**Band gap, ionisation energy and surface energy relative to the bulk and H2 for films that contain tin**

Using SIESTA 5.4.2 with PBEsol, we calculated the band gap, ionisation energy and surface energy relative to the bulk and H2 of 10 films that contain tin, and the results are collected in the table.

| crystal | crystal structure | film | band gap (eV) | ionisation energy (eV) | surface energy against bulk and H2 (J/m²) |
|---|---|---|---|---|---|
| SnC(11-20) | wurtzite | 5.3 Å, H-capped | 3.00 | 5.0 | −0.31 |
| SiGeSn2(11-20) | P3m1 | 8.6 Å, H-capped | 0.98 | 4.5 | 0.06 |
| Si3Ge2Sn(11-20) | P3m1 | 8.0 Å, H-capped | 1.12 | 4.5 | 0.08 |
| Si3Sn(100) | Pmma | 5.9 Å, H-capped | 1.21 | 4.7 | 0.09 |
| SiGe2Sn(11-20) | R3m | 6.2 Å, H-capped | 1.38 | 4.6 | 0.16 |
| Si3GeSn2(100) | Imm2 | 8.2 Å, H-capped | 0.92 | 4.4 | 0.17 |
| SiSn(100) | Pmm2 | 6.3 Å, H-capped | 1.40 | 4.6 | 0.18 |
| Si2Ge3Sn(100) | I-4m2 | 8.1 Å, H-capped | 0.90 | 4.3 | 0.18 |
| Ge3Sn(11-20) | R3m | 4.2 Å, H-capped | 1.76 | 4.9 | 0.23 |
| Ge2Sn(11-20) | P-3m1 | 8.4 Å, H-capped | 0.80 | 4.4 | 0.27 |

As a rule, though not always, the entries with a higher ionisation energy also show a larger band gap. Si3Sn(100) and SiSn(100) run against this tendency: Si3Sn(100) has the higher ionisation energy of the two (4.7 eV against 4.6 eV), yet its band gap is smaller (1.21 eV against 1.40 eV). SnC(11-20) has the highest ionisation energy in the table, at 5.0 eV, and Si2Ge3Sn(100) the lowest, at 4.3 eV.